**Calculation of lattice parameter b and mean nearest-neighbour distance for crystals of space group Pc that contain oxygen**

For 9 crystals of space group Pc that contain oxygen, the lattice parameter b and mean nearest-neighbour distance were calculated with SevenNet at the SevenNet-l3i5 level. The results are given in the table. The mean atomic mass was determined from the formula of each crystal, not from the calculations.

| crystal | b (Å) | mean atomic mass (u) | mean nearest-neighbour distance (Å) |
|---|---|---|---|
| ZrWO4 | 5.232 | 56.51 | 2.087 |
| HfNbO4 | 5.188 | 55.90 | 2.081 |
| HfWO4 | 5.187 | 71.05 | 2.076 |
| SiGeO4 | 5.178 | 27.45 | 1.655 |
| ScTaO4 | 5.096 | 48.32 | 1.992 |
| TiWO4 | 5.067 | 49.28 | 1.967 |
| ZrTiO4 | 5.011 | 33.85 | 1.930 |
| VWO4 | 4.999 | 49.80 | 2.025 |
| TiVO4 | 4.599 | 27.13 | 1.912 |

Among the crystals listed, the lattice parameter b is largest for ZrWO4, at 5.232 Å, and smallest for TiVO4, at 4.599 Å. The lattice parameter b and the mean atomic mass are found to rise together in most cases. Not every pair fits. For SiGeO4 the lattice parameter b is 5.178 Å and the mean atomic mass is 27.45 u. For VWO4 they are 4.999 Å and 49.80 u. The mean atomic mass of SiGeO4 is lower, although its lattice parameter b is larger.